Using VASP 6.6.1 with mBJ, I obtained effective hole mass and effective electron mass for 16 crystals that contain cadmium. These are listed in the table. The geometries had been relaxed with PBE before I ran these calculations. The mean atomic mass is given by the formula and was not part of the calculations. I note that calculations like these cannot tell which of the crystals can be made. Some of them exist only on paper.

| crystal | structure | hole mass (mₑ) | electron mass (mₑ) | mean atomic mass (u) |
|---|---|---|---|---|
| RbCd2AsS | I-4m2 | 0.26 | 0.143 | 83.45 |
| Cd4TeSeS2 | Pm | 0.42 | 0.202 | 90.04 |
| Cd4TeSe2S | Amm2 | 0.40 | 0.182 | 95.91 |
| CdSnSeS | Pmm2 | 0.83 | 0.539 | 85.54 |
| Cd4Hg2Se5S | P3m1 | 0.36 | 0.133 | 106.48 |
| RbCd2BO3F2 | R32 | 2.87 | 0.766 | 45.23 |
| Cd5HgTe3S3 | Pm | 0.37 | 0.168 | 103.47 |
| Cd2SO4 | P2/c | 0.85 | 0.456 | 45.84 |
| Cd5HgSe3S3 | Pm | 0.41 | 0.188 | 91.31 |
| MgZn2Cd2S5 | R3m | 0.74 | 0.288 | 54.02 |
| ZnCdTe2 | P3m1 | 0.37 | 0.156 | 108.25 |
| Cd2GeSnO6 | R3 | 2.34 | 0.269 | 51.22 |
| ZnCd3Te4 | P-43m | 0.31 | 0.145 | 114.13 |
| Cd5HgTe2SeS3 | Pm | 0.40 | 0.173 | 99.42 |
| ZnCd2HgTe2Se2 | Pm | 0.26 | 0.121 | 112.99 |
| Mg3Zn2Cd3Se3S5 | Cm | 0.83 | 0.269 | 58.63 |

In most cases I see a larger effective electron mass go along with a larger effective hole mass. This does not hold for Cd2GeSnO6 and CdSnSeS. Although Cd2GeSnO6 has the larger effective hole mass (2.34 mₑ against 0.83 mₑ), its effective electron mass of 0.269 mₑ is smaller than that of CdSnSeS, 0.539 mₑ.